Results for films that contain copper: work function and density of states near the Fermi level

The following table presents the work function and density of states near the Fermi level of 7 films that contain copper, as calculated with PBE+D4 using CP2K. The crystal structures used in these calculations had previously been relaxed with PBEsol.

| crystal | crystal structure | film | work function (eV) | DOS within 0.2 eV of the Fermi level (states/eV per atom) |
|---|---|---|---|---|
| CuAsS(001) | Pnma | 5.4 Å | 4.647 | 0.297 |
| Al2Cu(101) | I4/mcm | 5.6 Å | 4.605 | 0.315 |
| AlCu2Ag2(110) | I4mm | 4.2 Å | 4.557 | 0.473 |
| CuAg2Sb(100) | Pmn2_1 | 9.2 Å | 4.289 | 0.183 |
| Cu4BiAs3S4(001) | – | 11 Å, Bi at the surface | 4.210 | 0.382 |
| SrGaCu2(11-20) | R-3m | 6.3 Å | 3.488 | 0.627 |
| LaCu2(11-20) | P6/mmm | 6.4 Å | 3.310 | 0.890 |

As a rule, though with some deviations, the crystals whose work function is larger are those whose density of states near the Fermi level is lower. Al2Cu(101) and CuAg2Sb(100) do not follow the tendency. The work function is 4.605 eV for Al2Cu(101) and 4.289 eV for CuAg2Sb(100), so larger for Al2Cu(101), while the density of states near the Fermi level of Al2Cu(101) (0.315 states/eV per atom) is higher than that of CuAg2Sb(100) (0.183 states/eV per atom). Among the crystals in the table, CuAsS(001) has the largest work function, at 4.647 eV, and LaCu2(11-20) has the smallest work function, at 3.310 eV.